The table below gives the layer spacing, band gap and electron affinity for 6 sheets that contain chlorine, all of them calculated with r2SCAN+D3(BJ) in the unnamed code.

```
crystal           form  layer spacing (Å)  band gap (eV)  electron affinity (eV)
CaCl2O4       2 layers               6.13          3.114                     1.8
AlCl3         3 layers               5.86          5.982                     2.2
NaNbCl6       2 layers               9.45          2.593                     5.4
GaTeCl        2 layers               7.26          2.631                     4.2
Zr2TiSnN4Cl4  2 layers               8.05          1.752                     5.1
CuCl2         4 layers               5.75          0.714                     6.4
```

The calculated electron affinity is smallest for CaCl2O4, with 1.8 eV, and largest for CuCl2, with 6.4 eV. On the whole, the band gap falls as the electron affinity rises: where the electron affinity is larger, the band gap is mostly smaller. The trend breaks down for AlCl3 relative to CaCl2O4. Its electron affinity is larger, at 2.2 eV against 1.8 eV, but its band gap is larger, at 5.982 eV against 3.114 eV.